A computational survey of lattice parameter c and elastic constant C44 in crystals of space group I-42m that contain sulfur

We report the lattice parameter c and elastic constant C44 of 12 crystals of space group I-42m that contain sulfur, calculated at the SevenNet-0 level with SevenNet.

| crystal | c (Å) | C44 (GPa) |
|---|---|---|
| Zr3HfS8 | 12.7402 | 8 |
| ZrHf2TiS8 | 12.6763 | 9 |
| ZnAg2GeS4 | 12.1082 | 19 |
| ZnAg2SiS4 | 12.0242 | 15 |
| ZnAg2PbS4 | 11.7492 | 10 |
| Zn2InAgS4 | 11.3531 | 28 |
| Li2CdSnS4 | 11.3419 | 19 |
| Mg2GaCuS4 | 10.9841 | 32 |
| Mg2GaAgS4 | 10.9332 | 26 |
| ZnCu2PbS4 | 10.8746 | 19 |
| Zn2GaAgS4 | 10.8049 | 32 |
| HfZnCu2S4 | 10.7889 | 24 |

On the whole, the data show an inverse tendency, with a lower elastic constant C44 mostly found alongside a larger lattice parameter c. One exception is Zn2InAgS4 relative to ZnCu2PbS4. The lattice parameter c is 11.3531 Å for Zn2InAgS4 and 10.8746 Å for ZnCu2PbS4, but the elastic constant C44 of Zn2InAgS4, 28 GPa, is higher than the 19 GPa of ZnCu2PbS4. The 3 crystals that contain gallium have a mean elastic constant C44 of 30 GPa, compared with 17 GPa for the remainder. For ZnCu2PbS4 and Zn2GaAgS4, the lattice parameter c differs only slightly (10.8746 Å versus 10.8049 Å), while the elastic constant C44 differs clearly (19 GPa versus 32 GPa).

These calculations give no indication of whether each crystal can be synthesised, and some of them have so far been proposed only on paper.